### Computed band gap, mean nearest-neighbour distance and formation energy for crystals of space group R3

Calculated values of band gap, mean nearest-neighbour distance and formation energy for 18 crystals of space group R3 are collected in the table. All calculations used PBE and were run in the unnamed plane-wave code.

| crystal | band gap (eV) | mean nearest-neighbour distance (Å) | formation energy (eV/atom) |
|---|---|---|---|
| Pt4BiSb7 | 0.000 | 2.72 | -0.4280 |
| Y3Au3SeS5 | 0.000 | 2.60 | -1.0856 |
| LiNbAgSbO6 | 1.574 | 2.03 | -1.6948 |
| Pd4Si3Ge | 0.000 | 2.57 | -0.3595 |
| Nb2Ag2Se3O3 | 0.000 | 2.25 | -1.0449 |
| Cd2SiSnO6 | 1.478 | 1.94 | -1.6532 |
| Y3GaO6 | 4.097 | 2.11 | -3.0383 |
| NaLi3Nb2Sb2O12 | 2.586 | 2.00 | -2.0502 |
| Al7In2Ni6 | 0.000 | 2.46 | -0.4899 |
| Na2TaNbS6 | 0.958 | 2.41 | -0.9283 |
| AlGaBi2O6 | 3.014 | 2.00 | -1.7473 |
| ZnCd5Se6 | 0.597 | 2.60 | -0.6359 |
| Ni4SiGe3 | 0.000 | 2.41 | -0.2061 |
| MgTiGeSnO6 | 1.232 | 2.00 | -2.0721 |
| GaIn3O6 | 1.166 | 2.07 | -1.5732 |
| LiNbSbHO6 | 2.515 | 1.76 | -1.6890 |
| Co3PdSi3Ge | 0.000 | 2.36 | -0.3932 |
| ScHfTiCuO6 | 1.281 | 1.99 | -2.7804 |

No crystal in the table exceeds Pt4BiSb7 in mean nearest-neighbour distance, at 2.72 Å, and none falls below LiNbSbHO6, at 1.76 Å. The band gap broadly decreases as the mean nearest-neighbour distance increases across the table.

One departure from this trend concerns Y3GaO6 and ScHfTiCuO6. Although the mean nearest-neighbour distance of Y3GaO6 is larger (2.11 Å versus 1.99 Å), its band gap is larger (4.097 eV versus 1.281 eV). Another counterexample concerns ZnCd5Se6 and Nb2Ag2Se3O3. Although ZnCd5Se6 has the larger mean nearest-neighbour distance of the two (2.60 Å versus 2.25 Å), its band gap is larger (0.597 eV versus 0.000 eV). Although the mean nearest-neighbour distance is almost equal for the two crystals (2.00 Å for AlGaBi2O6, 1.99 Å for ScHfTiCuO6), they differ clearly in band gap (3.014 eV against 1.281 eV).